## Formation energy and mean nearest-neighbour distance in crystals that contain tungsten

For 14 crystals that contain tungsten, the formation energy and mean nearest-neighbour distance given below were calculated with PBEsol using VASP 6.6.1.

| crystal | formation energy (eV/atom) | mean nearest-neighbour distance (Å) |
|---|---|---|
| Hf2TiWO8 (C222) | -2.998 | 2.00 |
| TiWSi2O8 (Imm2) | -2.562 | 1.80 |
| ReWMoO9 (P3m1) | -1.946 | 1.88 |
| CuWPb2O6 (Fm-3m) | -1.448 | 2.11 |
| ZrHf2W3N6 (P-6) | -1.263 | 2.06 |
| BaW2Se6 (C2/m) | -0.610 | 2.54 |
| WMoSi4 (C2/m) | -0.526 | 2.59 |
| ZrWSi4 (F222) | -0.482 | 2.55 |
| W4MoN5 (P-6m2) | -0.351 | 2.17 |
| W5SiB2 (I4/mcm) | -0.315 | 2.33 |
| ZrW3Si4 (Pmm2) | -0.192 | 2.54 |
| WMoC (R3m) | -0.091 | 2.11 |
| W4Mo (C2/m) | -0.005 | 2.72 |
| CuW (Pmma) | 0.356 | 2.62 |

The largest mean nearest-neighbour distance, 2.72 Å, belongs to W4Mo, the smallest, 1.80 Å, to TiWSi2O8. Mean nearest-neighbour distance and formation energy tend to rise together, a larger mean nearest-neighbour distance mostly going with a higher formation energy. The tendency does not hold for WMoSi4 and WMoC: the mean nearest-neighbour distance of WMoSi4 is larger (2.59 Å against 2.11 Å), while its formation energy is lower (-0.526 eV/atom against -0.091 eV/atom).